Computed bulk modulus, volume per atom and shear modulus of selected crystals of space group R3

The table lists the bulk modulus, volume per atom and shear modulus of 15 crystals of space group R3, calculated with MACE-MPA-0 in MACE 0.3.16.

| crystal | bulk modulus (GPa) | volume per atom (Å³) | shear modulus (GPa) |
|---|---|---|---|
| MgTeO | 54 | 17.837 | 11 |
| Ti3CuAgP6TeO24 | 85 | 13.566 | 32 |
| BaCdSn2O6 | 96 | 15.017 | 37 |
| TiIn3O6 | 143 | 12.636 | 52 |
| ScFe2BiO6 | 132 | 12.260 | 54 |
| GaFe3O6 | 154 | 10.611 | 62 |
| Y2ScGaO6 | 155 | 12.959 | 62 |
| CoNi2TeO6 | 170 | 10.951 | 68 |
| MgHfZnSiO6 | 147 | 10.315 | 70 |
| Ti2CoNiO6 | 179 | 10.555 | 72 |
| TiAl2GaO6 | 201 | 9.542 | 91 |
| Ru4Si3Sn | 163 | 14.405 | 92 |
| FeNi3Si4 | 206 | 10.938 | 92 |
| Sc2Al5InO12 | 187 | 9.906 | 102 |
| Al3FeO6 | 206 | 9.193 | 112 |

- The largest volume per atom in the table is that of MgTeO, 17.837 Å³, and the smallest is that of Al3FeO6, 9.193 Å³.
- For most crystals in the table, a higher bulk modulus corresponds to a smaller volume per atom.
- CoNi2TeO6 has a higher bulk modulus than MgHfZnSiO6 (170 GPa against 147 GPa), but its volume per atom is larger (10.951 Å³ against 10.315 Å³).
- The same kind of exception occurs for Ru4Si3Sn and ScFe2BiO6. Although Ru4Si3Sn has the higher bulk modulus of the two (163 GPa against 132 GPa), its volume per atom is larger: 14.405 Å³ against 12.260 Å³.
- Separating the 3 crystals that contain aluminium from the others gives mean volumes per atom of 9.547 Å³ and 12.671 Å³, respectively.